## Band gap, ionisation energy and layer spacing of sheets that contain iodine from calculation

For 7 sheets that contain iodine, we calculated the band gap, ionisation energy and layer spacing with r2SCAN+D3(BJ), using the unnamed code. The results are given below.

| crystal | form | band gap (eV) | ionisation energy (eV) | layer spacing (Å) |
|---|---|---|---|---|
| ZnI2 | 3 layers | 3.0 | 6.26 | 6.279 |
| LaYI2O2 | 2 layers | 4.1 | 6.69 | 9.275 |
| NbI2O | 3 layers | 1.1 | 5.48 | 7.439 |
| MgI2 | 2 layers | 4.3 | 6.72 | 6.907 |
| Ga2SnI6 | 2 layers | 2.4 | 5.98 | 7.757 |
| ThTe2I2 | 2 layers | 1.4 | 5.66 | 7.312 |
| BiSbS2I2 | 2 layers | 2.0 | 5.90 | 8.609 |

Without exception, the order of the crystals in band gap matches their order in ionisation energy.